## Calculated Young's modulus, density, density of states near the Fermi level and mean nearest-neighbour distance for elemental crystals

Below are Young's modulus, density, density of states near the Fermi level and mean nearest-neighbour distance for 11 elemental crystals. They come from calculations with r2SCAN, carried out in VASP.

\begin{tabular}{lrrrr}
\hline
crystal & Young's modulus (GPa) & density (g/cm³) & DOS within 0.2 eV of the Fermi level (states/eV per atom) & mean nearest-neighbour distance (Å) \\
\hline
Nb (Fd-3m) & 134 & 8.252 & 0.959 & 2.86 \\
Cu (P6\_3/mmc) & 146 & 9.193 & 0.292 & 2.53 \\
Pm (fcc) & 46 & 6.968 & 1.323 & 3.66 \\
Hf (fcc) & 129 & 13.279 & 1.361 & 3.16 \\
Ba (bcc) & 15 & 3.518 & 1.235 & 4.38 \\
In (fcc) & 11 & 7.221 & 0.434 & 3.34 \\
Co (Fd-3m) & 234 & 8.704 & 0.797 & 2.42 \\
Ag (hcp) & 85 & 10.309 & 0.276 & 2.90 \\
Ir (R-3m) & 476 & 22.262 & 1.039 & 2.71 \\
Pb (diamond) & 26 & 8.207 & 0.255 & 3.01 \\
Tc (fcc) & 371 & 11.418 & 1.034 & 2.72 \\
\hline
\end{tabular}

The Young's modulus is highest for Ir, with 476 GPa, and lowest for In, with 11 GPa. Crystals with a higher Young's modulus tend to have a smaller mean nearest-neighbour distance, though not in every case. The tendency does not hold for Ir and Co. Although Ir has the higher Young's modulus, 476 GPa compared with 234 GPa, its mean nearest-neighbour distance of 2.71 Å is larger than the 2.42 Å of Co.